The values below are density and mean nearest-neighbour distance of 14 crystals of space group Cmm2, computed with PET-MAD-S 1.6 as implemented in UPET. The mean atomic mass requires no calculation beyond the formula itself.

| crystal | density (g/cm³) | mean atomic mass (u) | mean nearest-neighbour distance (Å) |
|---|---|---|---|
| AlGa3As2N2 | 5.3 | 51.75 | 2.105 |
| Li2Zn5Pt5 | 10.9 | 109.68 | 2.551 |
| VCu3Se2S2 | 4.6 | 57.96 | 2.269 |
| HfSiGe2O8 | 6.8 | 39.99 | 1.847 |
| Si2GeSnO8 | 5.7 | 31.29 | 1.811 |
| TaW | 17.9 | 182.39 | 2.765 |
| NbW2Mo3 | 12.8 | 124.74 | 2.730 |
| ZnCd3Te2S2 | 5.3 | 90.24 | 2.528 |
| SiGePb2O8 | 8.0 | 53.59 | 1.889 |
| Hf2SiGeO8 | 7.8 | 48.81 | 1.869 |
| AlIn3Sb2N2 | 6.1 | 80.37 | 2.227 |
| AlIn3As2N2 | 5.8 | 68.66 | 2.189 |
| YScAg2S4 | 4.8 | 59.73 | 2.596 |
| In8Te6SeS | 5.9 | 112.20 | 2.908 |

Most crystals with a larger mean nearest-neighbour distance also show a higher mean atomic mass, although the pattern is not strict. The tendency does not hold for VCu3Se2S2 and AlIn3As2N2. With 2.269 Å against 2.189 Å, VCu3Se2S2 leads in mean nearest-neighbour distance, while its mean atomic mass of 57.96 u is lower than the 68.66 u of AlIn3As2N2. The largest mean nearest-neighbour distance in the table belongs to In8Te6SeS (2.908 Å), the smallest to Si2GeSnO8 (1.811 Å).